## Data set: electron mean free path at 300 K and bulk modulus of crystals of space group P4/nmm

The data set covers 9 crystals of space group P4/nmm. For each of them the electron mean free path at 300 K and bulk modulus were calculated in the unnamed plane-wave code with PBEsol, and the results are listed in the table.

| crystal | electron mean free path at 300 K (nm) | bulk modulus (GPa) |
|---|---|---|
| HfTiC2 | 18 | 251 |
| WSiGe | 27 | 208 |
| TaRuGe | 4 | 202 |
| VSiGe | 10 | 163 |
| TiRuGe | 6 | 147 |
| ZrTiSi | 4 | 142 |
| ZrAg | 9 | 122 |
| YTiGa | 2 | 80 |
| BaMgGa | 3 | 26 |

Among the crystals listed, the highest bulk modulus belongs to HfTiC2 (251 GPa) and the lowest bulk modulus to BaMgGa (26 GPa). A longer electron mean free path at 300 K mostly goes together with a higher bulk modulus in this set, with some exceptions. One departure from this trend is ZrAg: its electron mean free path at 300 K of 9 nm is longer than that of TaRuGe (4 nm), yet its bulk modulus, 122 GPa, is lower than the 202 GPa of TaRuGe.